# Results for point defects in crystals that contain aluminium: change in volume per atom and distance to the site's neighbours

Below are the change in volume per atom and distance to the site's neighbours of 7 point defects in crystals that contain aluminium. All values come from calculations with r2SCAN in VASP 6.6.1.

```
crystal       crystal structure                      defect  change in volume (%)  mean distance to neighbours (Å)
Al2Ru                    I4/mmm  Cd-doped, cell of 48 atoms                  1.00                             2.85
TiNbAl6                  P4/mmm  Zn-doped, cell of 32 atoms                  0.03                             2.82
Al5As3P2                    R3m  Se-doped, cell of 30 atoms                 -0.33                             2.53
Al2In3Sb3As2                R3m                    11.1% Sn                 -0.41                             2.74
YAlAsP                     Pmm2   S-doped, cell of 32 atoms                 -0.44                             2.61
AlIn2SbP2                 I-4m2  Ge-doped, cell of 30 atoms                 -0.45                             2.56
AlGa3P2N2                  P3m1   C-doped, cell of 32 atoms                 -0.48                             2.02
```

The distance to the site's neighbours ranges from 2.02 Å for C-doped AlGa3P2N2 to 2.85 Å for Cd-doped Al2Ru. Crystals with a larger distance to the site's neighbours tend to have a larger change in volume per atom as well, though not without exception. An exception can be seen in S-doped YAlAsP and Se-doped Al5As3P2. With a distance to the site's neighbours of 2.61 Å against 2.53 Å, S-doped YAlAsP has the larger distance to the site's neighbours, and still its change in volume per atom is smaller: -0.44 % against -0.33 % for Se-doped Al5As3P2.